For 9 crystals of space group P6/mmm, we calculated the elastic constant C11, elastic constant C13, longitudinal speed of sound and mean nearest-neighbour distance with SevenNet-l3i5, using SevenNet, and the results are collected in the table below.

| crystal | C11 (GPa) | C13 (GPa) | longitudinal speed of sound (km/s) | mean nearest-neighbour distance (Å) |
|---|---|---|---|---|
| MnB2 | 462 | 166.8 | 7.2 | 1.90 |
| ZrRu3B2 | 342 | 206.2 | 6.4 | 2.31 |
| TiCo6Si6 | 289 | 160.0 | 7.3 | 2.35 |
| YCo3NiB | 236 | 123.9 | 5.7 | 2.26 |
| IrPb | 196 | 85.4 | 3.2 | 2.86 |
| Ni3AuSn2 | 172 | 74.5 | 4.1 | 2.63 |
| Ni3CuSn2 | 154 | 80.9 | 4.6 | 2.59 |
| SrHfCu10 | 153 | 81.9 | 4.3 | 2.55 |
| InNi3Sn2 | 152 | 75.7 | 4.3 | 2.63 |

As a rule, though not without exceptions, a larger mean nearest-neighbour distance goes along with a lower longitudinal speed of sound in this set. Compare TiCo6Si6 with YCo3NiB. The mean nearest-neighbour distance is larger for TiCo6Si6 (2.35 Å against 2.26 Å), but the longitudinal speed of sound of TiCo6Si6 is higher (7.3 km/s against 5.7 km/s). The highest longitudinal speed of sound in the table belongs to TiCo6Si6 (7.3 km/s), and the lowest belongs to IrPb (3.2 km/s).